Computed values of minimum direct gap and ionisation energy for sheets that contain chlorine

The table lists the minimum direct gap and ionisation energy of 7 sheets that contain chlorine, calculated with HSE06@PBE in GPAW 26.7.0. The crystal structures had been relaxed beforehand with r2SCAN.

| crystal | minimum direct gap (eV) | ionisation energy (eV) |
|---|---|---|
| InCl3 | 5.34 | 9.2 |
| AlCl3 | 7.12 | 8.9 |
| Zn3SiPb2Cl18 | 2.76 | 8.7 |
| Cd3SiPb2Cl18 | 2.71 | 8.7 |
| Hg3SiPb2Cl18 | 2.51 | 8.5 |
| NbS2Cl2 | 2.64 | 6.0 |
| ZrCl2 | 1.16 | 4.7 |

The minimum direct gap ranges from 1.16 eV for ZrCl2 to 7.12 eV for AlCl3. On the whole, a higher ionisation energy goes with a larger minimum direct gap. InCl3 and AlCl3 go against this tendency: InCl3 has the higher ionisation energy of the two (9.2 eV against 8.9 eV), yet its minimum direct gap, 5.34 eV, is smaller than that of AlCl3, 7.12 eV.